The following table holds 11 crystals of 5 elements. For each of them the minimum direct gap, mean nearest-neighbour distance, shear modulus and bulk modulus were calculated with PBEsol, and the program used was the unnamed code.

```
crystal        structure  minimum direct gap (eV)  mean nearest-neighbour distance (Å)  shear modulus (GPa)  bulk modulus (GPa)
Li2H6SeSO10           P1                      4.1                                1.326                    9                  18
Lu4ScAl2GaO12         R3                      3.7                                1.999                   80                 183
BaSrZn2S2O2         Amm2                      2.4                                2.246                   40                  71
CdCu2SiSe2S2        Fmm2                      0.7                                2.271                   28                  77
MgCu2SiSe3S           Cm                      1.0                                2.274                   26                  72
NaLi2Sc3N3Cl3         Cm                      3.5                                2.281                   36                  64
ZnBe2CdTe3Se          Cm                      1.6                                2.408                   28                  55
Mg3Zn2CdSe3S3       P31m                      1.7                                2.410                   19                  58
BaSrCu2S2F2         P4mm                      1.6                                2.429                   35                  73
AlGaIn2As2P2        Fmm2                      0.7                                2.449                   36                  69
BaLiAgGeSe4          I-4                      0.6                                2.549                   16                  39
```

Crystals with a larger minimum direct gap mostly have a smaller mean nearest-neighbour distance. Mg3Zn2CdSe3S3 and CdCu2SiSe2S2 go against the tendency. Although the minimum direct gap of Mg3Zn2CdSe3S3 is larger (1.7 eV versus 0.7 eV), its mean nearest-neighbour distance is larger than that of CdCu2SiSe2S2 (2.410 Å versus 2.271 Å). The mean nearest-neighbour distance ranges from 1.326 Å for Li2H6SeSO10 up to 2.549 Å for BaLiAgGeSe4.